## The outward shift of the neighbours and maximum shift of a host atom of point defects in crystals that contain tin

In the table I have put together the outward shift of the neighbours and maximum shift of a host atom of 14 point defects in crystals that contain tin. I calculated every value myself in UPET at the PET-OMat-S level.

| crystal | crystal structure | defect | mean outward shift of neighbours (Å) | max. shift of a host atom (Å) |
|---|---|---|---|---|
| MgCu4Sn | F-43m | Sn-on-Cu antisite, cell of 24 atoms | 0.07 | 0.1 |
| Si4GeSnC4 | P3m1 | C vacancy (site 3 of 4), cell of 29 atoms | -0.11 | 0.6 |
| Si3Sn | P-6m2 | Sn vacancy, cell of 31 atoms | -0.80 | 2.7 |
| GeSn2Se6 | – | Sn-on-Se antisite (next to 1 Ge and 2 Sn), sheet, cell of 27 atoms | 0.30 | 0.6 |
| Mn6SnBi | P-6m2 | Mn vacancy (10-fold site), cell of 23 atoms | -0.03 | 0.1 |
| Si2Ge3SnN8 | Pm | Sn-on-Si antisite (site 2 of 2), cell of 42 atoms | 0.25 | 0.4 |
| CoRu2Sn | Heusler | Sn-on-Co antisite, cell of 32 atoms | 0.03 | 0.1 |
| Si2Sn | P3m1 | Si-on-Sn antisite (site 2 of 4), cell of 36 atoms | -0.18 | 0.2 |
| InAu2SnSb2 | R3m | Au-on-Sn antisite, cell of 24 atoms | -0.05 | 0.2 |
| Si3GeSn2N8 | Pm | Si vacancy (site 2 of 3), cell of 27 atoms | 0.27 | 0.4 |
| Nb2SnC | P6_3/mmc | Nb vacancy, cell of 31 atoms | 0.01 | 0.1 |
| SiGeSn2 | P3m1 | Ge-on-Si antisite (next to 1 Ge and 3 Sn), cell of 32 atoms | 0.04 | 0.0 |
| Cd2Sn2AsP3 | C2 | As-on-Cd antisite, cell of 32 atoms | -0.03 | 0.0 |
| Si4SnC5 | R3m | C vacancy (site 4 of 5), cell of 39 atoms | 0.08 | 0.1 |

Of all the crystals in the table, the Sn-on-Se antisite in GeSn2Se6 has the largest outward shift of the neighbours (0.30 Å) and the Sn vacancy in Si3Sn the smallest (-0.80 Å). I also checked whether the maximum shift of a host atom depends on the outward shift of the neighbours, but the values in the table show no clear link. If I only take the 5 crystals that contain germanium, the mean outward shift of the neighbours is 0.15 Å. The other crystals give a mean of -0.10 Å.